### Properties of scandium-doped crystals: distance to the site's neighbours and change in volume per atom

The following entries cover 15 scandium-doped crystals. Their distance to the site's neighbours and change in volume per atom are calculated values, obtained with SevenNet-0 in SevenNet 0.13.0.

| crystal | crystal structure | defect | mean distance to neighbours (Å) | change in volume (%) |
|---|---|---|---|---|
| HfAl2 | P6_3/mmc | Sc-doped, cell of 36 atoms | 3.141 | 0.26 |
| CaSi2 | R-3m | Sc-doped, cell of 24 atoms | 2.906 | -2.43 |
| GaSb | zinc blende | Sc-doped, cell of 32 atoms | 2.841 | 1.21 |
| HgTe | zinc blende | Sc-doped, cell of 32 atoms | 2.835 | 0.19 |
| CaB2S4 | Cccm | Sc-doped, cell of 42 atoms | 2.798 | -2.83 |
| SrS | rock salt | Sc-doped, cell of 32 atoms | 2.743 | -2.55 |
| ZrTi3Si4 | Pm | Sc-doped, −2.4% biaxial strain in the (100) plane, cell of 32 atoms | 2.709 | -0.03 |
| Ti2NbSi2 | P4/mbm | Sc-doped, cell of 30 atoms | 2.699 | 1.17 |
| AlGaIn2S6 | R3 | Sc-doped, cell of 30 atoms | 2.595 | -0.57 |
| TiB | Pnma | Sc-doped, cell of 32 atoms | 2.439 | 1.28 |
| SrAu2O4 | I4_1/a | Sc-doped, cell of 28 atoms | 2.347 | -5.35 |
| ZrTa2C3 | P-3m1 | Sc-doped, cell of 24 atoms | 2.339 | -0.30 |
| YGaN2 | P-4m2 | Sc-doped, cell of 32 atoms | 2.117 | -1.67 |
| MgTi2MnO6 | R3 | Sc-doped, cell of 40 atoms | 2.112 | 0.57 |
| GaAlN2 | P3m1 | Sc-doped, cell of 48 atoms | 2.055 | 1.47 |

Within this set, knowing the distance to the site's neighbours of a crystal says little about its change in volume per atom. Splitting the table gives a mean change in volume per atom of 0.75 % for the 4 crystals that contain titanium and of -1.14 % for all others. The distances to the site's neighbours of Sc-doped SrAu2O4 and Sc-doped ZrTa2C3, 2.347 Å and 2.339 Å, are nearly equal, whereas their changes in volume per atom, -5.35 % and -0.30 %, are distinctly apart. No crystal in the table exceeds the change in volume per atom of Sc-doped GaAlN2, which is 1.47 %, and none falls below that of Sc-doped SrAu2O4, which is -5.35 %.